Change in volume per atom, distance to the site's neighbours and maximum gap near the Fermi level of indium-doped crystals

The table lists change in volume per atom, distance to the site's neighbours and maximum gap near the Fermi level for 14 indium-doped crystals, calculated with r2SCAN in the unnamed code.

| crystal | crystal structure | defect | change in volume (%) | mean distance to neighbours (Å) | max. gap near the Fermi level (eV) |
|---|---|---|---|---|---|
| Si3Ge4 | Imm2 | In-doped, cell of 28 atoms | 2.11 | 2.5895 | 0.2 |
| ZnHg2Te3 | C2 | In-doped, cell of 24 atoms | −0.51 | 2.8925 | 0.3 |
| Cu2HgSiTe4 | I-42m | In-doped, cell of 40 atoms | 1.33 | 2.7814 | 0.3 |
| ZnHgS2 | P6_3mc | In-doped, cell of 32 atoms | 1.03 | 2.4976 | 0.6 |
| GaAs | zinc blende | In-doped, cell of 54 atoms | 0.89 | 2.5861 | 0.9 |
| GaAlP2 | R3m | In-doped, cell of 28 atoms | 1.51 | 2.5538 | 1.0 |
| CdS | wurtzite | In-doped, cell of 36 atoms | 1.01 | 2.5354 | 1.5 |
| CdP2 | Pna2_1 | In-doped, cell of 24 atoms | 0.80 | 2.6119 | 1.5 |
| Ga2S3 | P6_1 | In-doped, cell of 30 atoms | 2.01 | 2.4726 | 2.2 |
| Ti3PbO7 | P2_1/m | In-doped, cell of 44 atoms | −0.98 | 2.1594 | 2.3 |
| GeO2 | P4_2/mnm | In-doped, cell of 24 atoms | 5.31 | 2.0769 | 2.3 |
| MgCN2 | P6_3/mmc | In-doped, cell of 72 atoms | 1.58 | 2.3467 | 2.8 |
| Mg2ZnO3 | P-3m1 | In-doped, cell of 24 atoms | 5.83 | 2.2107 | 2.9 |
| LaLuF6 | P2/m | In-doped, cell of 32 atoms | −3.20 | 2.3062 | 6.1 |

Of all entries, In-doped LaLuF6 reaches the largest maximum gap near the Fermi level (6.1 eV), while In-doped Si3Ge4 has the smallest (0.2 eV). A larger maximum gap near the Fermi level tends to go with a smaller distance to the site's neighbours in this set.

In-doped CdP2 and In-doped ZnHgS2 go against this: In-doped CdP2 has the larger maximum gap near the Fermi level (1.5 eV against 0.6 eV), yet its distance to the site's neighbours is larger, 2.6119 Å against 2.4976 Å. In-doped LaLuF6 and In-doped GeO2 also go against the tendency. The maximum gap near the Fermi level of In-doped LaLuF6 is larger, 6.1 eV compared with 2.3 eV, while the distance to the site's neighbours of In-doped LaLuF6 is larger, 2.3062 Å compared with 2.0769 Å for In-doped GeO2.